Volume per atom, minimum optical phonon frequency and formation energy of crystals that contain titanium

This entry lists 12 crystals that contain titanium together with their volume per atom, minimum optical phonon frequency and formation energy, which I obtained from MACE-MPA-0 calculations in MACE 0.3.16.

```
crystal                volume per atom (Å³)  min. optical phonon at Γ (cm⁻¹)  formation energy (eV/atom)
TiTaSi (half-Heusler)                 18.35                            133.7                      0.5286
TiNb3 (P2/m)                          17.96                            107.8                      0.0134
TiAl3Pt2 (P-3m1)                      15.61                             43.4                     -0.5792
Ti7NbC4 (R3m)                         13.44                            171.4                     -0.6562
TiFeP (half-Heusler)                  13.74                            177.2                     -0.6577
TiMoN2 (R-3m)                          9.91                           -118.7                     -0.9833
Sr3Ti2PbO9 (P4/mmm)                   13.44                           -216.5                     -2.7475
BaTi3O6 (P4/mmm)                      12.32                           -186.3                     -2.7968
SrMgTi2O6 (I-42m)                     11.37                           -183.6                     -3.0742
NaLaTi2O6 (Pmm2)                      11.99                             28.3                     -3.1944
SrSc2TiO6 (R32)                       12.96                           -319.6                     -3.2201
Y2TiO5 (Cmcm)                         14.93                           -164.2                     -3.4990
```

As a rule, a higher minimum optical phonon frequency goes with a higher formation energy in this table. An exception I find is TiFeP, whose minimum optical phonon frequency (177.2 cm⁻¹) is higher than that of TiNb3 (107.8 cm⁻¹) while its formation energy (-0.6577 eV/atom) is lower than that of TiNb3 (0.0134 eV/atom). The highest minimum optical phonon frequency here belongs to TiFeP, at 177.2 cm⁻¹. At the other end is SrSc2TiO6, with -319.6 cm⁻¹.

I list imaginary phonon frequencies as negative numbers in the table. Where one appears, the structure is not stable in the form given here.